Surface energy and mean nearest-neighbour distance of films with (11-20) faces that contain selenium

The table lists the surface energy and mean nearest-neighbour distance of 11 films with (11-20) faces that contain selenium, calculated with PET-OMAD-S in UPET 0.3.1.

```
crystal            crystal structure    film  surface energy (J/m²)  mean nearest-neighbour distance (Å)
Sn3TeSe2(11-20)                P-3m1   8.7 Å                   0.29                               2.8110
GeSnTeSe(11-20)                  R3m   4.2 Å                   0.25                               2.6676
CdPbSeS(11-20)                   R3m   6.2 Å                   0.36                               2.5982
NaAuSe(11-20)               P6_3/mmc   8.8 Å                   0.14                               2.5950
HgCdSe2(11-20)                  P3m1   4.3 Å                   0.21                               2.5575
Ge2SnSe2S(11-20)                P3m1   7.9 Å                   0.29                               2.5533
MgCdSe2(11-20)                  P3m1   4.3 Å                   0.34                               2.5310
MgSnSeS(11-20)                   R3m   7.8 Å                   0.43                               2.5221
Cd2HgSeS2(11-20)                P3m1   8.6 Å                   0.31                               2.4935
Mg2Hg2SeS3(11-20)                R3m  10.5 Å                   0.38                               2.4494
Be4CdSe2S3(11-20)                R3m   5.4 Å                   0.48                               2.1082
```

Highest value of surface energy: Be4CdSe2S3(11-20), 0.48 J/m². Lowest value: NaAuSe(11-20), 0.14 J/m². In most cases, a crystal whose surface energy is higher has a smaller mean nearest-neighbour distance. Compare Sn3TeSe2(11-20) with NaAuSe(11-20): the surface energy is 0.29 J/m² and 0.14 J/m², so Sn3TeSe2(11-20) has the higher surface energy. The mean nearest-neighbour distance of Sn3TeSe2(11-20) (2.8110 Å) is nevertheless larger than that of NaAuSe(11-20) (2.5950 Å). Mean surface energy: 0.38 J/m² for the 6 crystals that contain sulfur, 0.25 J/m² for the rest.